## Computed values of Debye temperature and effective electron mass for crystals of space group I-4

The following table holds calculated Debye temperature and effective electron mass for 18 crystals of space group I-4. The calculations used PBEsol and were run in VASP.

| crystal | elastic Debye temperature (K) | electron mass (mₑ) |
|---|---|---|
| Li2AlGaTe4 | 181 | 0.49 |
| AlInHgSe4 | 186 | 0.11 |
| NaAl2AgSe4 | 198 | 0.17 |
| GaInCdSe4 | 204 | 0.11 |
| AlPSe4 | 207 | 0.53 |
| InPS4 | 229 | 0.35 |
| CaMgAlAgS4 | 237 | 0.25 |
| MgSO4 | 256 | 0.60 |
| Ga2CuAuS4 | 269 | 0.08 |
| Mg2SiSnAs4 | 277 | 0.09 |
| In5AsP4 | 282 | 0.03 |
| AlGaCdS4 | 296 | 0.23 |
| MgCdSi2As4 | 303 | 0.12 |
| Ga2CdO4 | 306 | 0.26 |
| AlPO4 | 408 | 0.56 |
| YAl2InN4 | 484 | 0.25 |
| Mg2SiSnN4 | 610 | 0.26 |
| SiGe5N8 | 663 | 0.26 |

Knowing the Debye temperature of a crystal here says little about its effective electron mass. The effective electron mass ranges from 0.03 mₑ for In5AsP4 to 0.60 mₑ for MgSO4.